The table below lists the band gap, volume per atom and phonon-limited electron mobility at 300 K of 11 crystals of three elements, as calculated with r2SCAN in VASP. The mobility also draws on other calculations: HSE06 bands from VASP, and GGA electron–phonon couplings from Quantum ESPRESSO.

| crystal | structure | band gap (eV) | volume per atom (Å³) | electron mobility at 300 K (cm²/(V s)) |
|---|---|---|---|---|
| BaMg2N2 | P-3m1 | 1.335 | 15.658 | 44.95 |
| ScPdP | half-Heusler | 0.684 | 17.798 | 60.87 |
| BaSrSn | half-Heusler | 0.520 | 46.496 | 25.68 |
| AlB2N3 | P3m1 | 3.670 | 7.394 | 349.21 |
| ScSbO4 | Cmmm | 2.253 | 11.909 | 222.89 |
| HfGeO3 | R3m | 4.034 | 13.916 | 51.44 |
| CdGeN2 | I-42d | 1.210 | 13.134 | 857.90 |
| TiPdSn | half-Heusler | 0.559 | 19.631 | 141.61 |
| SrCa2As2 | P-3m1 | 1.897 | 30.721 | 29.34 |
| HfPbO3 | R3m | 3.489 | 14.224 | 72.60 |
| ZrPtGe | half-Heusler | 1.361 | 19.584 | 65.28 |

At one end of the range lies CdGeN2, whose phonon-limited electron mobility at 300 K of 857.90 cm²/(V s) is the highest in the table. At the other end lies BaSrSn, with 25.68 cm²/(V s). If the crystals are compared pairwise, the one with the larger volume per atom mostly has the lower phonon-limited electron mobility at 300 K. Exceptions do occur. For TiPdSn, a volume per atom of 19.631 Å³ is found together with a phonon-limited electron mobility at 300 K of 141.61 cm²/(V s), and for HfGeO3, a volume per atom of 13.916 Å³ together with a phonon-limited electron mobility at 300 K of 51.44 cm²/(V s). Thus TiPdSn has the larger volume per atom, but its phonon-limited electron mobility at 300 K is higher. A further exception is given by ZrPtGe and BaMg2N2: ZrPtGe has the larger volume per atom (19.584 Å³ against 15.658 Å³), yet its phonon-limited electron mobility at 300 K of 65.28 cm²/(V s) is higher than the 44.95 cm²/(V s) found for BaMg2N2. If the crystals that contain nitrogen are taken separately, 3 in number, their mean phonon-limited electron mobility at 300 K is found to be 417.35 cm²/(V s), compared with 83.71 cm²/(V s) for the remainder.